### Calculated mean nearest-neighbour distance and density for crystals of space group R3m that contain antimony

This table covers 13 crystals of space group R3m that contain antimony. Its columns hold the mean nearest-neighbour distance and density, which we obtain from PET-OMAD-S calculations in UPET 0.3.1. The column of mean atomic mass needs no calculation. We read it off the formula.

```
crystal	mean nearest-neighbour distance (Å)	density (g/cm³)	mean atomic mass (u)
SiPbSb2	2.7845	6.427	120
In5Sb4As	2.7636	5.663	114
In4BSb4As	2.6044	5.750	103
AlGa2InSb4	2.6697	5.292	96
ZnSnSbAs	2.5812	5.703	95
CaInSb	3.0143	5.027	92
In2SbN	2.3421	6.419	91
Ga5Sb2As2P	2.4609	5.262	77
Al5Sb4P	2.5688	3.982	65
Al3GaSb2P2	2.4609	3.873	57
Al5SbAs4	2.4751	3.840	56
Li2Zn2AlSb	2.6521	4.454	49
AlBSbP	2.1400	4.119	48
```

The mean atomic mass and the density mostly go up together in this table. Compare In5Sb4As and In2SbN. The mean atomic mass of In5Sb4As is higher, 114 u against 91 u, but its density is lower: 5.663 g/cm³ against 6.419 g/cm³. Density divides the mean atomic mass by the volume per atom. For In5Sb4As the volume is 33.3 Å³, for In2SbN it is 23.6 Å³. This larger volume is why In5Sb4As is the less dense of the two, even with its heavier atoms. A similar mean atomic mass does not guarantee a similar density: CaInSb and In2SbN give 92 u and 91 u, but 5.027 g/cm³ and 6.419 g/cm³.